## Table of sheets that contain tellurium with layer spacing and density of states near the Fermi level

Below are 12 sheets that contain tellurium with their layer spacing and density of states near the Fermi level. All values are calculated: r2SCAN+D3(BJ), run in VASP.

```
crystal                    form  layer spacing (Å)  DOS within 0.2 eV of the Fermi level (states/eV per atom)
In2Te3                 2 layers               9.75                                                      0.314
PdPtTeS                2 layers               6.28                                                      0.511
MoTe2                  2 layers               7.09                                                      0.197
TiTe2                  5 layers               6.61                                                      0.412
CuTe                   2 layers               7.05                                                      0.351
HfTaTe2S2              3 layers               6.52                                                      0.474
TaTeS                  4 layers               6.58                                                      0.877
NbTeSe     parallel, Se over Nb               6.66                                                      0.985
TaPtTe5                2 layers               6.77                                                      0.237
GeTeSe                 3 layers               6.57                                                      0.519
Cu2TeS                 3 layers               5.62                                                      0.652
PtTe                   4 layers               6.75                                                      0.454
```

Of all entries, NbTeSe has the highest density of states near the Fermi level (0.985 states/eV per atom) and MoTe2 the lowest (0.197 states/eV per atom). The density of states near the Fermi level and the layer spacing tend to move in opposite directions here. Compare NbTeSe and PdPtTeS. The density of states near the Fermi level of NbTeSe is higher (0.985 states/eV per atom against 0.511 states/eV per atom), but its layer spacing, 6.66 Å, is larger than that of PdPtTeS, 6.28 Å.